## Data set on crystals that contain niobium, with formation energy and volume per atom

This entry records formation energy and volume per atom of 15 crystals that contain niobium. The values were calculated with PBEsol, using VASP 6.6.1. The mean atomic mass needed no calculation beyond the formula.

```
crystal        structure  mean atomic mass (u)  formation energy (eV/atom)  volume per atom (Å³)
NbVNi6              C2/m                 62.00                       -0.29                  11.3
Nb2CN               Pmmm                 52.96                       -0.93                  10.8
TaNbCr4            F-43m                 80.31                       -0.08                  13.4
NbGaGeC             P3m1                 61.82                        0.51                  15.9
Ta2Nb3VN6           P3m1                 64.63                       -1.35                  10.3
Nb15Sn             Pm-3m                 94.52                       -0.04                  17.7
YTi2NbO8             I-4                 33.79                       -3.14                  10.8
Hf6NbVN8            P2/m                 82.93                       -1.77                  10.9
TiNb5Cr2C4            Pm                 55.37                       -0.45                  12.5
Nb2W5               C2/m                157.86                       -0.07                  16.1
Nb3Ru3CN5           P4mm                 55.33                       -0.32                  10.1
BaNbAl2O6          I-42m                 38.02                       -2.67                  10.5
NbNF                Cmmm                 41.97                       -1.55                  12.5
Mg2NbO3            P-3m1                 31.59                       -2.47                   9.6
Sr4HfTiNb2O12     I4/mmm                 47.73                       -3.18                  12.9
```

The formation energy ranged from -3.18 eV/atom for Sr4HfTiNb2O12 to 0.51 eV/atom for NbGaGeC. Where the mean atomic mass was higher, the formation energy was mostly higher too.

Hf6NbVN8 and Nb3Ru3CN5 did not fit the tendency. Hf6NbVN8 had the higher mean atomic mass, 82.93 u against 55.33 u, and still the lower formation energy, -1.77 eV/atom against -0.32 eV/atom. Of the crystals listed, 4 contain oxygen. Their mean formation energy was -2.87 eV/atom, that of the others -0.58 eV/atom. These results say nothing about whether each crystal can be made. Some of them exist only on paper.